Below are calculated density, formation energy and mean nearest-neighbour distance for 10 crystals of two elements. Method: PBE, program: Quantum ESPRESSO 7.5. The mean atomic mass is simply taken from each formula and isn't part of the calculated results. Volumes from PBE tend to be a little larger than measured ones, which makes the densities a little too low.

```json
[
  {"crystal": "KC8 (Fddd)", "density (g/cm³)": 1.96, "mean atomic mass (u)": 15.02, "formation energy (eV/atom)": -0.150, "mean nearest-neighbour distance (Å)": 1.61},
  {"crystal": "Al3Cu (P-3m1)", "density (g/cm³)": 3.97, "mean atomic mass (u)": 36.12, "formation energy (eV/atom)": -0.036, "mean nearest-neighbour distance (Å)": 2.67},
  {"crystal": "V4C (Pm-3m)", "density (g/cm³)": 5.74, "mean atomic mass (u)": 43.16, "formation energy (eV/atom)": -0.142, "mean nearest-neighbour distance (Å)": 2.15},
  {"crystal": "SiGe (Cm)", "density (g/cm³)": 3.80, "mean atomic mass (u)": 50.36, "formation energy (eV/atom)": 0.018, "mean nearest-neighbour distance (Å)": 2.40},
  {"crystal": "TcN (NiAs type)", "density (g/cm³)": 9.60, "mean atomic mass (u)": 55.50, "formation energy (eV/atom)": 0.090, "mean nearest-neighbour distance (Å)": 2.15},
  {"crystal": "RuSi (NiAs type)", "density (g/cm³)": 7.47, "mean atomic mass (u)": 64.58, "formation energy (eV/atom)": -0.397, "mean nearest-neighbour distance (Å)": 2.44},
  {"crystal": "SnSe2 (Fd-3m)", "density (g/cm³)": 5.45, "mean atomic mass (u)": 92.22, "formation energy (eV/atom)": -0.328, "mean nearest-neighbour distance (Å)": 2.75},
  {"crystal": "TaAs2 (C2/m)", "density (g/cm³)": 9.98, "mean atomic mass (u)": 110.26, "formation energy (eV/atom)": -0.469, "mean nearest-neighbour distance (Å)": 2.63},
  {"crystal": "InAg (P4mm)", "density (g/cm³)": 8.53, "mean atomic mass (u)": 111.34, "formation energy (eV/atom)": 0.020, "mean nearest-neighbour distance (Å)": 3.03},
  {"crystal": "LaBi2 (Cmce)", "density (g/cm³)": 9.19, "mean atomic mass (u)": 185.62, "formation energy (eV/atom)": -0.721, "mean nearest-neighbour distance (Å)": 3.21}
]
```

The highest density belongs to TaAs2 (9.98 g/cm³), the lowest to KC8 (1.96 g/cm³). On the whole, mean atomic mass goes up with density: where the density is higher, the mean atomic mass tends to be higher too.

This does not hold for TcN and SnSe2, though: the density of TcN is higher (9.60 g/cm³ compared with 5.45 g/cm³), yet its mean atomic mass is lower than that of SnSe2 (55.50 u compared with 92.22 u). SnSe2 comes out less dense than TcN despite its heavier atoms. This follows from the volume per atom: 28.1 Å³ for SnSe2, 9.7 Å³ for TcN. With density equal to mass over volume per atom, the extra room wins.